For 8 crystals that contain oxygen, refractive index and mean nearest-neighbour distance were computed using AM05 in VASP, and the results are collected below. The mean atomic mass is not a calculated result. It follows directly from the formula.

```json
[
  {"crystal": "LaGaO3", "structure": "R-3c", "mean atomic mass (u)": 51.33, "long-wavelength refractive index": 2.24, "mean nearest-neighbour distance (Å)": 2.06},
  {"crystal": "BaSrZr2O6", "structure": "I-42m", "mean atomic mass (u)": 50.34, "long-wavelength refractive index": 2.19, "mean nearest-neighbour distance (Å)": 2.21},
  {"crystal": "CaO", "structure": "rock salt", "mean atomic mass (u)": 28.04, "long-wavelength refractive index": 1.96, "mean nearest-neighbour distance (Å)": 2.39},
  {"crystal": "Ca2SiO4", "structure": "I4/mmm", "mean atomic mass (u)": 24.61, "long-wavelength refractive index": 1.94, "mean nearest-neighbour distance (Å)": 1.94},
  {"crystal": "MgTiO3", "structure": "P4mm", "mean atomic mass (u)": 24.03, "long-wavelength refractive index": 2.02, "mean nearest-neighbour distance (Å)": 1.87},
  {"crystal": "SiO2", "structure": "Pa-3", "mean atomic mass (u)": 20.03, "long-wavelength refractive index": 2.01, "mean nearest-neighbour distance (Å)": 1.82},
  {"crystal": "BeO", "structure": "P4_2/mnm", "mean atomic mass (u)": 12.51, "long-wavelength refractive index": 1.74, "mean nearest-neighbour distance (Å)": 1.62},
  {"crystal": "Li2O", "structure": "antifluorite", "mean atomic mass (u)": 9.96, "long-wavelength refractive index": 1.70, "mean nearest-neighbour distance (Å)": 2.00}
]
```

- Crystals with a higher mean atomic mass mostly have a higher refractive index as well, though not in every case.
- Not every pair fits. CaO has 28.04 u for the mean atomic mass and MgTiO3 has 24.03 u, but the refractive index of CaO (1.96) is lower than that of MgTiO3 (2.02).
- The refractive index ranges from 1.70 for Li2O to 2.24 for LaGaO3.